# Computed minimum direct gap and mean nearest-neighbour distance of crystals of space group P4/mmm that contain bromine

Below are 6 crystals of space group P4/mmm that contain bromine. Their minimum direct gap and mean nearest-neighbour distance come from calculations with LAK, run in VASP 6.6.1.

```
crystal     minimum direct gap (eV)  mean nearest-neighbour distance (Å)
K2PtBr4                         1.7                                2.742
Li2IBr                          5.4                                2.902
Na2IBr                          4.7                                3.087
CsRbSn2Br6                      1.0                                3.167
CsRbPb2Br6                      2.4                                3.228
K2IBr                           4.6                                3.418
```

The largest minimum direct gap in this set belongs to Li2IBr, and the smallest minimum direct gap belongs to CsRbSn2Br6. Their values are 5.4 eV and 1.0 eV. The mean nearest-neighbour distance and the minimum direct gap show no clear relation in this table.